# Calculated Young's modulus and volume per atom for crystals of two elements

The table lists Young's modulus and volume per atom for 19 crystals of two elements. All values were calculated at the MACE-MPA-0+D3(BJ) level with MACE.

| crystal | structure | Young's modulus (GPa) | volume per atom (Å³) |
|---|---|---|---|
| RbCl | P6_3/mmc | 10 | 44.40 |
| Sb2Te3 | Pnma | 25 | 32.44 |
| Ga2Se5 | C2/m | 28 | 25.21 |
| CdSe | zinc blende | 30 | 28.94 |
| RbF | rock salt | 35 | 22.42 |
| CdO | wurtzite | 44 | 16.64 |
| AlSe | R3m | 53 | 24.53 |
| MgTe | rock salt | 68 | 25.39 |
| BaO | rock salt | 92 | 21.29 |
| CaS | rock salt | 100 | 22.49 |
| SnC | zinc blende | 135 | 15.75 |
| BSb | zinc blende | 150 | 18.26 |
| ZnO | rock salt | 196 | 9.95 |
| Lu2O3 | R-3c | 210 | 13.34 |
| BP | wurtzite | 253 | 11.43 |
| TiO2 | fluorite | 259 | 9.21 |
| OsAs2 | Pnnm | 343 | 16.76 |
| NbN | I4_1md | 468 | 10.79 |
| SiO2 | rutile | 511 | 7.99 |

The Young's modulus ranges from 10 GPa for RbCl to 511 GPa for SiO2. In this table, the volume per atom tends to drop as the Young's modulus rises. CaS and CdO go against this tendency. CaS has the higher Young's modulus (100 GPa against 44 GPa), but its volume per atom is larger (22.49 Å³ against 16.64 Å³). The tendency also fails for OsAs2 and ZnO. OsAs2 has a higher Young's modulus than ZnO (343 GPa vs. 196 GPa). Its volume per atom, however, is larger than that of ZnO (16.76 Å³ vs. 9.95 Å³).